## Calculated mean nearest-neighbour distance and maximum atomic spin moment for crystals of space group C2/m

We calculated mean nearest-neighbour distance and maximum atomic spin moment for 13 crystals of space group C2/m. The method was PBEsol and the program was VASP. The results are collected in the table below. The mean atomic mass follows from the formula alone. No calculation of the crystal is needed for it.

```
crystal       mean atomic mass (u)  mean nearest-neighbour distance (Å)  max. spin moment of an atom (μB)
Mn3Ni8Pt                        69                                2.482                             3.145
CoNi2Sn2S2                      68                                2.304                             0.586
Ta3V2CrC6                       64                                2.118                             1.388
Fe3Ni8Ru                        62                                2.460                             2.771
Ba2NdNbO6                       61                                2.162                             2.789
FeCo2Ni                         58                                2.395                             2.574
FeNi                            57                                2.425                             2.498
Sr2RuSnO6                       49                                2.093                             1.371
La2FeCoO6                       49                                2.012                             2.708
Mg2TiMnPt2O8                    48                                1.945                             3.455
Fe3S4                           42                                2.193                             0.382
ZnFeO2                          38                                2.094                             3.487
Li3NbV3O8                       26                                2.036                             1.514
```

ZnFeO2 has the largest maximum atomic spin moment in the table, 3.487 μB. At the other end, Fe3S4 has the smallest maximum atomic spin moment, 0.382 μB. The maximum atomic spin moment and the mean nearest-neighbour distance show no clear relation in this table. We should keep one limit in mind. These calculations cannot tell us whether every crystal here can actually be made, and some exist only on paper.